# Calculated outward shift of the neighbours and maximum shift of a host atom for point defects in crystals that contain magnesium

Calculations with CHGNet 0.3.0 in the chgnet package gave the outward shift of the neighbours and maximum shift of a host atom of 11 point defects in crystals that contain magnesium shown in the table.

| crystal | crystal structure | defect | mean outward shift of neighbours (Å) | max. shift of a host atom (Å) |
|---|---|---|---|---|
| MgZnGe4O10 | Amm2 | Ge vacancy (site 2 of 2), cell of 47 atoms | 0.25 | 1.15 |
| MgMo2P2O10 | P1 | P vacancy (site 1 of 2), cell of 29 atoms | 0.31 | 0.58 |
| Mg3ZnO4 | C2/m | Zn vacancy, cell of 31 atoms | 0.11 | 0.14 |
| BaSrMgWO6 | F-43m | Sr-on-W antisite, cell of 40 atoms | 0.27 | 0.74 |
| MgTe | wurtzite | Mg-on-Te antisite, −0.5% biaxial strain in the (0001) plane, cell of 36 atoms | 0.28 | 0.30 |
| Mg2Zn3O5 | R3m | Mg vacancy (site 2 of 2), cell of 29 atoms | 0.21 | 0.22 |
| MgCdO2 | P3m1 | Cd vacancy, cell of 35 atoms | 0.08 | 0.23 |
| Mg3CdS4 | R3m | Cd vacancy, −1.5% biaxial strain in the (111) plane, cell of 31 atoms | -0.02 | 0.07 |
| Rb2CaMgF6 | Fm-3m | F vacancy, cell of 29 atoms | 0.11 | 0.17 |
| Mg2Zn3S5 | R3m | Zn vacancy (site 2 of 3), cell of 29 atoms | 0.10 | 0.12 |
| MgZn2O3 | R3 | Mg vacancy (site 2 of 2), cell of 23 atoms | 0.27 | 0.40 |

The largest maximum shift of a host atom in the table is that of the Ge vacancy in MgZnGe4O10 (1.15 Å), the smallest that of the Cd vacancy in Mg3CdS4 (0.07 Å). The data show a general tendency for outward shift of the neighbours to increase as maximum shift of a host atom increases. The Ge vacancy in MgZnGe4O10 and the Mg-on-Te antisite in MgTe do not follow this tendency. The maximum shift of a host atom of the Ge vacancy in MgZnGe4O10 is larger (1.15 Å vs. 0.30 Å), yet its outward shift of the neighbours is smaller than that of the Mg-on-Te antisite in MgTe (0.25 Å vs. 0.28 Å). Mean maximum shift of a host atom: 0.49 Å for the 7 crystals that contain oxygen, 0.17 Å for the rest.